Values of density and minimum direct gap for 19 crystals of four elements. They were calculated in Quantum ESPRESSO with PBE.

| crystal | structure | density (g/cm³) | minimum direct gap (eV) |
|---|---|---|---|
| Sr2ZrTiO6 | P4mm | 5.054 | 2.4 |
| BaSrTi2O6 | Imm2 | 5.367 | 2.2 |
| KIn2AgS4 | I-4 | 3.742 | 1.0 |
| LiAgGeO3 | Pmm2 | 4.653 | 1.1 |
| Cs2CaSnBr6 | P4/mmm | 3.758 | 1.3 |
| AgHgAsS3 | Cc | 5.627 | 1.3 |
| AlGa3As2P2 | Pm | 4.187 | 1.1 |
| Tl2CdSnTe4 | I-42m | 6.927 | 0.6 |
| Zr2SnPbO6 | Pmm2 | 6.747 | 1.9 |
| MgZnCd2Se4 | I-4 | 4.779 | 1.1 |
| HfGe2SnO6 | P4/mmm | 6.574 | 1.6 |
| Mg4TeSeS2 | P3m1 | 2.868 | 1.3 |
| SiGeSn2O8 | I-4 | 6.184 | 1.3 |
| ZnPb2SeS2 | P3m1 | 6.806 | 0.9 |
| Y3Sc2BN6 | P3m1 | 5.170 | 1.0 |
| LaGa2BiO6 | P4/mmm | 8.109 | 2.7 |
| Ga3InAs3P | Pmm2 | 4.939 | 0.2 |
| GaInAsP | R3m | 4.787 | 0.2 |
| LaZnPO | P4/nmm | 5.689 | 0.6 |

Density ranges from 2.868 g/cm³ for Mg4TeSeS2 to 8.109 g/cm³ for LaGa2BiO6. Sorting by minimum direct gap does not put the density in any clear order. The 8 crystals that contain oxygen have a mean density of 6.047 g/cm³. The others have a mean density of 4.872 g/cm³. PBE tends to overestimate volumes slightly. This makes the densities slightly too low.